The maximum shift of a host atom, outward shift of the neighbours and gap between filled and empty levels shown here were obtained from PBEsol calculations in Quantum ESPRESSO for 9 point defects in crystals that contain indium.

```
crystal     crystal structure                                                     defect  max. shift of a host atom (Å)  mean outward shift of neighbours (Å)  gap between filled and empty levels (eV)
GaInN2                    R3m                        In-on-Ga antisite, cell of 28 atoms                            0.2                                  0.16                                     0.150
Al4In2As5N               P3m1          In-on-Al antisite (site 2 of 4), cell of 36 atoms                            0.2                                  0.14                                     0.000
ScGaIn2O6                  R3                        In-on-Sc antisite, cell of 40 atoms                            0.1                                  0.05                                     2.184
ScAlInN3                 P3m1                        In-on-Sc antisite, cell of 24 atoms                            0.1                                  0.04                                     1.757
AlGa2InO6                  R3                        Ga-on-In antisite, cell of 40 atoms                            0.2                                 −0.11                                     2.635
InAlN2                   R-3m                        Al-on-In antisite, cell of 28 atoms                            0.1                                 −0.13                                     2.046
In2AsP                   P3m1  P-on-In antisite (next to 1 As and 3 P), cell of 36 atoms                            0.2                                 −0.14                                     0.000
GaInAsN                  P3m1                As vacancy (next to 4 In), cell of 31 atoms                            0.3                                 −0.25                                     0.000
AlGaInP3                 Imm2                               In vacancy, cell of 29 atoms                            0.4                                 −0.35                                     0.000
```

For the 3 crystals that contain arsenic, the mean gap between filled and empty levels came to 0.000 eV, compared with 1.462 eV for all the others. When the crystals were compared, those with a larger maximum shift of a host atom mostly had a smaller gap between filled and empty levels. The Ga-on-In antisite in AlGa2InO6 and the In-on-Sc antisite in ScAlInN3 went against this. With 0.2 Å, the Ga-on-In antisite in AlGa2InO6 had a larger maximum shift of a host atom than the In-on-Sc antisite in ScAlInN3, which had 0.1 Å. Even so, the gap between filled and empty levels of the Ga-on-In antisite in AlGa2InO6, 2.635 eV, was larger than that of the In-on-Sc antisite in ScAlInN3, 1.757 eV.